### Crystals that contain palladium: mean nearest-neighbour distance, density and formation energy

For 12 crystals that contain palladium, the mean nearest-neighbour distance, density and formation energy were calculated with SevenNet-l3i5 in SevenNet. The results are listed in the table below. The mean atomic mass follows from the formula of each crystal and therefore does not depend on the calculations.

| crystal | structure | mean nearest-neighbour distance (Å) | density (g/cm³) | mean atomic mass (u) | formation energy (eV/atom) |
|---|---|---|---|---|---|
| PdS2 | I4_1/amd | 2.30 | 4.34 | 57 | 0.0176 |
| Co3PdSi3Ge | R3 | 2.36 | 7.53 | 55 | -0.4475 |
| PdPtIr2Si4 | Pm | 2.42 | 11.08 | 100 | -0.6607 |
| PdPtSiGe | Pmc2_1 | 2.46 | 10.42 | 101 | -0.5275 |
| Ni5Pd | P-6m2 | 2.48 | 9.43 | 67 | 0.0513 |
| CoNiCuPd | Pmm2 | 2.49 | 9.76 | 72 | -0.0018 |
| Ni3Pd | Fm-3m | 2.50 | 9.77 | 71 | 0.0915 |
| Ni3Pd3Si2 | Pmmm | 2.54 | 8.96 | 69 | -0.3987 |
| Pd2Si | P6_3/mmc | 2.56 | 9.17 | 80 | -0.5440 |
| Sr2PdS3 | Immm | 2.58 | 4.24 | 63 | -1.4675 |
| Mg7Pd3 | Im-3m | 2.72 | 4.03 | 49 | -0.4292 |
| AuPd | Imm2 | 2.83 | 15.06 | 152 | -0.0900 |

Here the formation energy and the density do not vary together in any recognizable way. No crystal in the table exceeds the formation energy of Ni3Pd, which is 0.0915 eV/atom, and none falls below that of Sr2PdS3, which is -1.4675 eV/atom. The 4 crystals that contain nickel have a mean formation energy of -0.0644 eV/atom. For the others the mean is -0.5186 eV/atom.